**How crystals that contain nitrogen compare: maximum zone-centre phonon frequency without LO shift and elastic constant C44**

Below are calculated maximum zone-centre phonon frequency without LO shift and elastic constant C44 for 12 crystals that contain nitrogen. The calculations used SevenNet-l3i5 and ran in SevenNet 0.13.0.

| crystal | structure | max. phonon at Γ, no LO shift (cm⁻¹) | C44 (GPa) |
|---|---|---|---|
| Pt2NCl | P4_2 | 948.2 | 12.01 |
| Na3Ga2In3N6 | P-6 | 562.5 | 31.74 |
| Cu6PdRuN2 | P4/mmm | 631.2 | 43.54 |
| Mn6NiIrN2 | Fm-3m | 546.3 | 48.61 |
| Ta4Ru2C3N3 | P-62m | 714.9 | 55.02 |
| ScInN2 | P3m1 | 591.2 | 60.24 |
| Zr4CrN5 | I4/m | 493.3 | 81.10 |
| SrTaNO2 | P4mm | 697.5 | 82.85 |
| HfMoN2 | P-3m1 | 552.6 | 91.20 |
| TiNbN2 | P-6 | 623.4 | 111.10 |
| TaAlN2 | P-3m1 | 752.4 | 121.30 |
| Ta2NbN3 | P-6 | 666.8 | 159.87 |

The maximum zone-centre phonon frequency without LO shift and the elastic constant C44 vary here without a clear connection. Cu6PdRuN2 and TiNbN2 have nearly the same maximum zone-centre phonon frequency without LO shift, 631.2 cm⁻¹ and 623.4 cm⁻¹. Their elastic constant C44 differs clearly, though: 43.54 GPa against 111.10 GPa.